# Calculated maximum shift of a host atom and density of states near the Fermi level for point defects in crystals that contain selenium

Below are calculated maximum shift of a host atom and density of states near the Fermi level for 7 point defects in crystals that contain selenium. Method: PBE, program: Quantum ESPRESSO.

```json
[
  {"crystal": "Ba2CuSeO2", "crystal structure": "P4/mmm", "defect": "Ba interstitial, cell of 25 atoms", "max. shift of a host atom (Å)": 2.8, "DOS within 0.4 eV of the Fermi level (states/eV per atom)": 0.09},
  {"crystal": "Cd2SeS", "crystal structure": "R-3m", "defect": "Cd interstitial, cell of 29 atoms", "max. shift of a host atom (Å)": 0.5, "DOS within 0.4 eV of the Fermi level (states/eV per atom)": 0.11},
  {"crystal": "TiSnSeS3", "crystal structure": "Ima2", "defect": "Sn-on-Se antisite, cell of 24 atoms", "max. shift of a host atom (Å)": 0.5, "DOS within 0.4 eV of the Fermi level (states/eV per atom)": 0.32},
  {"crystal": "PtTeSe", "crystal structure": "P3m1", "defect": "Te-on-Pt antisite, cell of 27 atoms", "max. shift of a host atom (Å)": 0.4, "DOS within 0.4 eV of the Fermi level (states/eV per atom)": 0.38},
  {"crystal": "Cr2TeSe", "crystal structure": "P-3m1", "defect": "Se-on-Te antisite, cell of 32 atoms", "max. shift of a host atom (Å)": 0.1, "DOS within 0.4 eV of the Fermi level (states/eV per atom)": 0.54},
  {"crystal": "LaSe", "crystal structure": "rock salt", "defect": "La vacancy, cell of 31 atoms", "max. shift of a host atom (Å)": 0.0, "DOS within 0.4 eV of the Fermi level (states/eV per atom)": 0.55},
  {"crystal": "PdSe2", "crystal structure": "Pa-3", "defect": "Pd vacancy, cell of 23 atoms", "max. shift of a host atom (Å)": 0.1, "DOS within 0.4 eV of the Fermi level (states/eV per atom)": 0.57}
]
```

The Ba interstitial in Ba2CuSeO2 has the largest maximum shift of a host atom in the table at 2.8 Å, and the La vacancy in LaSe the smallest at 0.0 Å. There is a rough inverse trend. A larger maximum shift of a host atom usually comes with a lower density of states near the Fermi level. This does not hold for the Pd vacancy in PdSe2 and the La vacancy in LaSe, though: the maximum shift of a host atom of the Pd vacancy in PdSe2 is larger (0.1 Å compared with 0.0 Å), yet its density of states near the Fermi level is higher than that of the La vacancy in LaSe (0.57 states/eV per atom compared with 0.55 states/eV per atom).